# Crystals that contain gold compared by minimum direct gaps

The table lists minimum direct gaps for 14 crystals that contain gold, calculated with r2SCAN in GPAW. Before the property calculations, each structure was relaxed with PBE. Unlike the other columns, the mean atomic mass is fixed by the formula alone.

| crystal | structure | mean atomic mass (u) | minimum direct gap (eV) |
|---|---|---|---|
| AlAuO2 | R-3m | 64 | 2.310 |
| RbAuSe | Cmcm | 120 | 2.250 |
| Au2AsPO8 | C2 | 52 | 2.072 |
| Cs2InAuBr6 | I4/mmm | 106 | 1.703 |
| CsKAu2 | P4/mmm | 141 | 1.678 |
| GaCo4AuS8 | F-43m | 54 | 1.028 |
| InAu7O4 | C2/m | 130 | 0.919 |
| Cs2Au2I3Cl3 | Fmm2 | 115 | 0.678 |
| Rb2Au2I3Cl3 | Fmm2 | 105 | 0.607 |
| K2Au2I3Br3 | Fmm2 | 109 | 0.604 |
| NaAuCl2 | P3m1 | 73 | 0.603 |
| K2Au2I3Cl3 | Fmm2 | 96 | 0.588 |
| Ga2Au2Te3Se | Fmm2 | 124 | 0.411 |
| Ag2Au2SeS | Amm2 | 120 | 0.240 |

The minimum direct gap ranges from 0.240 eV for Ag2Au2SeS to 2.310 eV for AlAuO2. Here the mean atomic mass gives no clear indication of the minimum direct gap.